Crystals that contain manganese: maximum atomic spin moments

This table holds maximum atomic spin moments of 7 crystals that contain manganese. None of it is measured. I calculated everything with TM in VASP 6.6.1. The mean atomic mass follows from the formula alone.

\begin{tabular}{lrrr}
\hline
crystal & structure & mean atomic mass (u) & max. spin moment of an atom (μB) \\
\hline
MnFe & R-3m & 55.4 & 0.90 \\
Mn3Ge & Pm-3n & 59.4 & 1.38 \\
MnAlCo2 & Heusler & 49.9 & 2.61 \\
SrMnSeO6 & P312 & 35.3 & 2.66 \\
MnZn2 & P4/mmm & 61.9 & 3.01 \\
MnN & I4/mmm & 34.5 & 3.21 \\
MnCd2 & P4/mmm & 93.3 & 3.54 \\
\hline
\end{tabular}

MnCd2 has the largest maximum atomic spin moment in the table, 3.54 μB. MnFe has the smallest, 0.90 μB. The maximum atomic spin moment and the mean atomic mass show no clear connection here.